For 9 films with (100) faces, the table gives the work function, mean nearest-neighbour distance and surface energy. These are calculated values, obtained with PBEsol in VASP 6.6.1.

| crystal | crystal structure | film | work function (eV) | mean nearest-neighbour distance (Å) | surface energy (J/m²) |
|---|---|---|---|---|---|
| SnSb(100) | I-4m2 | 14.9 Å | 4.241 | 3.0187 | 0.4 |
| Au3Bi(100) | Pmmn | 6.8 Å | 4.537 | 2.7905 | 0.9 |
| Ag2PdSn(100) | Pmn2_1 | 9.4 Å | 4.634 | 2.7931 | 0.9 |
| PtSi(100) | Pnma | 16.8 Å | 5.079 | 2.3988 | 1.7 |
| ZnAlPd4(100) | Pmn2_1 | 8.1 Å | 4.735 | 2.5158 | 1.7 |
| Co2NiSi6(100) | Immm | 5.7 Å | 4.950 | 2.2863 | 1.9 |
| Al5CoNi2Rh2(100) | C2/m | 5.9 Å | 4.256 | 2.3875 | 2.0 |
| LuOs2Si2(100) | I4/mmm | 4.1 Å | 4.654 | 2.5073 | 2.6 |
| FeCo(100) | Cmmm | 5.6 Å | 4.239 | 2.3349 | 2.9 |

In this table, FeCo(100) has the highest surface energy, at 2.9 J/m², and SnSb(100) the lowest, at 0.4 J/m². In general, crystals with a higher surface energy have a smaller mean nearest-neighbour distance, although the relation is only approximate. The trend does not hold for LuOs2Si2(100) and Co2NiSi6(100). With 2.6 J/m² against 1.9 J/m², LuOs2Si2(100) has the higher surface energy, and still its mean nearest-neighbour distance, at 2.5073 Å, is larger than that of Co2NiSi6(100), at 2.2863 Å. If we split the table, the 3 crystals that contain cobalt come to a mean surface energy of 2.3 J/m², compared with 1.4 J/m² for the remaining ones.